For each of 14 crystals of space group P3m1, we calculated the density of states near the Fermi level and Fermi velocity with LDA, using FLEUR MaX-R8.1. The atomic positions and cell shapes had already been relaxed with r2SCAN, not with the method used for these calculations. Whether all of these crystals can be made is not something calculations of this kind can answer. Some of them exist only on paper.

| crystal | DOS within 0.2 eV of the Fermi level (states/eV per atom) | mean Fermi velocity (×10⁵ m/s) |
|---|---|---|
| Ag2AuSn | 0.31 | 10.01 |
| CuAg2Sn | 0.35 | 9.47 |
| InAu2Pd | 0.38 | 7.26 |
| NiAuSnSb | 0.44 | 7.22 |
| PdTeSe | 0.44 | 5.73 |
| NiTeSe | 0.50 | 5.08 |
| Ge3Pb | 0.19 | 4.42 |
| AlWCN | 0.24 | 3.95 |
| NbVCN | 0.51 | 3.52 |
| FeNiPt2 | 1.01 | 3.49 |
| CoIrMo2 | 1.01 | 3.42 |
| CoNiPt2 | 1.23 | 3.07 |
| CoNiMo2 | 1.07 | 2.92 |
| ZnCuO2 | 0.69 | 2.13 |

Of all the crystals in the table, CoNiPt2 has the highest density of states near the Fermi level (1.23 states/eV per atom) and Ge3Pb has the lowest density of states near the Fermi level (0.19 states/eV per atom). In this set, a higher density of states near the Fermi level generally comes with a lower Fermi velocity, although the relation is not strict. Compare InAu2Pd and Ge3Pb. The density of states near the Fermi level of InAu2Pd (0.38 states/eV per atom) is higher than that of Ge3Pb (0.19 states/eV per atom), but the Fermi velocity of InAu2Pd (7.26 ×10⁵ m/s) is higher than that of Ge3Pb (4.42 ×10⁵ m/s). Among the crystals that contain cobalt, 3 in number, the mean density of states near the Fermi level is 1.10 states/eV per atom, against 0.46 states/eV per atom among the others.